**Crystals of space group P2_1/m: density and volume per atom**

This page collects calculated density and volume per atom for 9 crystals of space group P2_1/m. The calculations used PET-OMat-S in UPET 0.3.1. The mean atomic mass is not a calculated result. It follows from the formula.

```
crystal,density (g/cm³),volume per atom (Å³),mean atomic mass (u)
K6InAs3,2.745,34.73,57.4
GeSn2Te2Se,5.974,29.85,107.4
CaSb2,5.400,29.07,94.5
Ta2Se3,9.701,20.50,119.8
TiVO4,2.687,16.77,27.1
La2Si2O7,4.446,15.14,40.5
Sc2InN3,5.681,12.02,41.1
Ge2SiN4,4.544,11.97,32.8
Sc3InN4,5.335,11.90,38.2
```

Ta2Se3 has the highest density here (9.701 g/cm³). TiVO4 has the lowest (2.687 g/cm³). The mean atomic mass tends to follow the density. Higher values of one mostly come with higher values of the other. An example against the trend: Sc3InN4 has a density of 5.335 g/cm³, K6InAs3 one of 2.745 g/cm³. The mean atomic mass of Sc3InN4 is 38.2 u, which is lower than 57.4 u for K6InAs3. Sc3InN4 has the lighter atoms of the two. It is still the denser one. The atoms of K6InAs3 each occupy 34.73 Å³, compared with 11.90 Å³ for Sc3InN4. The extra room per atom is the whole reason K6InAs3 is less dense. The density of CaSb2 (5.400 g/cm³) is close to that of Sc3InN4 (5.335 g/cm³). The mean atomic mass, however, is 94.5 u for CaSb2 and 38.2 u for Sc3InN4.